**A table of point defects in crystals that contain tellurium: maximum atomic spin moment and distance to the site's neighbours**

The table brings together 10 point defects in crystals that contain tellurium and their maximum atomic spin moment and distance to the site's neighbours, every figure the result of a calculation with PBEsol, run in VASP.

```json
[
  {"crystal": "Mg3Te2Se", "crystal structure": "I-4m2", "defect": "16.7% Mn", "max. spin moment of an atom (μB)": 4.205, "mean distance to neighbours (Å)": 2.607},
  {"crystal": "MnBiSbTe4", "crystal structure": "–", "defect": "Si-doped, sheet, cell of 28 atoms", "max. spin moment of an atom (μB)": 4.067, "mean distance to neighbours (Å)": 2.891},
  {"crystal": "MnCoTe", "crystal structure": "half-Heusler", "defect": "Ni-doped, cell of 24 atoms", "max. spin moment of an atom (μB)": 3.523, "mean distance to neighbours (Å)": 2.529},
  {"crystal": "GaAgTe2", "crystal structure": "I-42d", "defect": "Co-doped, cell of 32 atoms", "max. spin moment of an atom (μB)": 1.520, "mean distance to neighbours (Å)": 2.468},
  {"crystal": "Sr2NiTeO6", "crystal structure": "I4/m", "defect": "Lu-doped, cell of 30 atoms", "max. spin moment of an atom (μB)": 1.398, "mean distance to neighbours (Å)": 2.489},
  {"crystal": "LiTeH", "crystal structure": "Pmc2_1", "defect": "12.5% P", "max. spin moment of an atom (μB)": 0.280, "mean distance to neighbours (Å)": 1.437},
  {"crystal": "MgTe", "crystal structure": "Imm2", "defect": "Bi-doped, +0.5% biaxial strain in the (110) plane, cell of 32 atoms", "max. spin moment of an atom (μB)": 0.258, "mean distance to neighbours (Å)": 2.851},
  {"crystal": "Mg2TeSe", "crystal structure": "Pmn2_1", "defect": "Sb-doped, cell of 32 atoms", "max. spin moment of an atom (μB)": 0.235, "mean distance to neighbours (Å)": 2.797},
  {"crystal": "Zn2TeS", "crystal structure": "R3m", "defect": "7.14% Ga", "max. spin moment of an atom (μB)": 0.230, "mean distance to neighbours (Å)": 2.616},
  {"crystal": "NaLiGeTeO6", "crystal structure": "R3", "defect": "In-doped, cell of 40 atoms", "max. spin moment of an atom (μB)": 0.102, "mean distance to neighbours (Å)": 2.142}
]
```

- Of all the crystals here, Mg3Te2Se with 16.7% Mn has the largest maximum atomic spin moment, at 4.205 μB, and In-doped NaLiGeTeO6 the smallest maximum atomic spin moment, at 0.102 μB.
- Knowing the distance to the site's neighbours of a crystal in this table tells one little about its maximum atomic spin moment.
- The distance to the site's neighbours of Mg3Te2Se with 16.7% Mn (2.607 Å) is close to that of Zn2TeS with 7.14% Ga (2.616 Å), but the maximum atomic spin moment is not: 4.205 μB for Mg3Te2Se with 16.7% Mn, 0.230 μB for Zn2TeS with 7.14% Ga.